For each of 9 elemental crystals, the table gives the density and mean nearest-neighbour distance as calculated with PBEsol+D3(BJ) in VASP.

```
crystal  structure  density (g/cm³)  mean nearest-neighbour distance (Å)
C          diamond            3.582                                1.535
Ge         diamond            5.434                                2.434
Sn         diamond            5.830                                2.800
As            R-3m            6.266                                2.522
As           Pm-3m            6.627                                2.658
Zn             hcp            8.111                                2.606
Cu        P6_3/mmc            9.727                                2.482
Ag             hcp           11.230                                2.823
Au             hcp           19.908                                2.824
```

Of all the entries, Au has the largest mean nearest-neighbour distance, at 2.824 Å. The smallest mean nearest-neighbour distance, 1.535 Å, is found for C. The mean nearest-neighbour distance and the density broadly move together: crystals with a larger mean nearest-neighbour distance generally have a higher density. Compare Sn with Cu: the mean nearest-neighbour distance is 2.800 Å against 2.482 Å, so larger for Sn, while the density of Sn is lower, 5.830 g/cm³ against 9.727 g/cm³. With mean nearest-neighbour distance values of 2.823 Å and 2.824 Å, Ag and Au are nearly matched, while their density values of 11.230 g/cm³ and 19.908 g/cm³ are not.